Lattice parameter a, effective hole mass and maximum zone-centre phonon frequency without LO shift of crystals of space group P-42m

Calculations with PBEsol in Quantum ESPRESSO gave lattice parameter a, effective hole mass and maximum zone-centre phonon frequency without LO shift for 7 crystals of space group P-42m, as tabulated below.

```
crystal     a (Å)  hole mass (mₑ)  max. phonon at Γ, no LO shift (cm⁻¹)
YAl2GaN4   4.6018             1.6                                   694
YGa2InN4   4.7510             1.6                                   642
ScAlGa2N4  4.5793             1.6                                   692
AlGa2BN4   4.2530             0.6                                   752
Al2GaInN4  4.5603             0.5                                   667
AlGaB2P4   4.9029             0.3                                   672
Al4SbAs2P  5.7451             0.2                                   389
```

The table shows a tendency for lattice parameter a to be smaller where maximum zone-centre phonon frequency without LO shift is higher. The tendency does not hold for YAl2GaN4 and Al2GaInN4. With maximum zone-centre phonon frequency without LO shift values of 694 cm⁻¹ and 667 cm⁻¹, the lattice parameter a of YAl2GaN4 is larger: 4.6018 Å against 4.5603 Å.